**Distance to the site's neighbours and change in volume per atom for point defects in crystals that contain lanthanum**

Each row is one of 15 point defects in crystals that contain lanthanum. The columns hold distance to the site's neighbours and change in volume per atom. The values come from SevenNet-l3i5 calculations run in SevenNet.

```
crystal    crystal structure                      defect  mean distance to neighbours (Å)  change in volume (%)
LaAuO2                  R-3m                      25% Ni                             1.79                 -1.78
LaYCuAuO4              P-6m2  Mn-doped, cell of 48 atoms                             1.90                 -0.06
LaNbO4                I4_1/a  Sn-doped, cell of 24 atoms                             1.99                  0.18
LaAl2Ru2B             P4/mmm  Cu-doped, cell of 24 atoms                             2.12                 -0.16
La2Si2O7              P2_1/m                      25% Bi                             2.13                  4.08
Ba2LaNbO6               C2/m   F-doped, cell of 30 atoms                             2.36                  0.70
LaFeBi2O6                 R3  Cd-doped, cell of 30 atoms                             2.39                 -2.36
LaRhSi3                 I4mm                      20% Pd                             2.44                  0.38
La3GaO                 Pm-3m   N-doped, cell of 35 atoms                             2.50                  0.54
LaY2N3                 P-3m1   O-doped, cell of 24 atoms                             2.57                 -0.58
La2LuYO6                  Pm   N-doped, cell of 40 atoms                             2.60                  0.54
LaHO                  P4/nmm  As-doped, cell of 24 atoms                             2.83                  5.68
La2O3                  P-3m1                    11.1% Si                             3.02                 13.36
LaSn3             Cu3Au type  Ce-doped, cell of 32 atoms                             3.35                 -0.67
La3Al11                 Immm                    11.1% Hf                             3.37                 -2.20
```

The change in volume per atom ranges from -2.36 % for Cd-doped LaFeBi2O6 to 13.36 % for La2O3 with 11.1% Si. Knowing the change in volume per atom of a crystal here says little about its distance to the site's neighbours.